### The elastic constant C11 and band gap of crystals that contain strontium

Below are 17 crystals that contain strontium with their elastic constant C11 and band gap. Every value comes from a PBE calculation in VASP.

```
crystal              structure  C11 (GPa)  band gap (eV)
BaSrZr2O6               P4/mmm     299.88           3.21
BaSr2TiSn2O9             P-3m1     269.26           2.55
SrTl                 CsCl type      37.58           0.00
SrTiO3        cubic perovskite     312.76           1.80
SrNbAsO6                  P312     219.73           2.27
SrTaO3        cubic perovskite     374.10           0.00
SrAlCdSi2                 P3m1      87.97           0.00
SrSi2                   P4_332      80.17           0.00
NaSrIn3P4                P-43m      66.18           0.27
KSrCl3                  P4/mbm      26.76           4.73
SrMg2Bi2                 P-3m1      64.77           0.41
KSrI3                   P4/mbm      17.74           3.46
Sr2PtSO6                  I4/m     238.31           1.37
Ba2SrO3                  P-3m1     125.17           2.43
SrCa3S                   Pm-3m      42.35           0.00
Sr3LiNbO6                 R-3c     167.37           3.39
Sr3SnO                   Pm-3m      86.03           0.00
```

The highest elastic constant C11 belongs to SrTaO3 (374.10 GPa), the lowest elastic constant C11 to KSrI3 (17.74 GPa). Knowing the band gap of a crystal here says little about its elastic constant C11. Averaged over the 9 crystals that contain oxygen, the elastic constant C11 is 232.51 GPa. For the remaining crystals it is 52.94 GPa.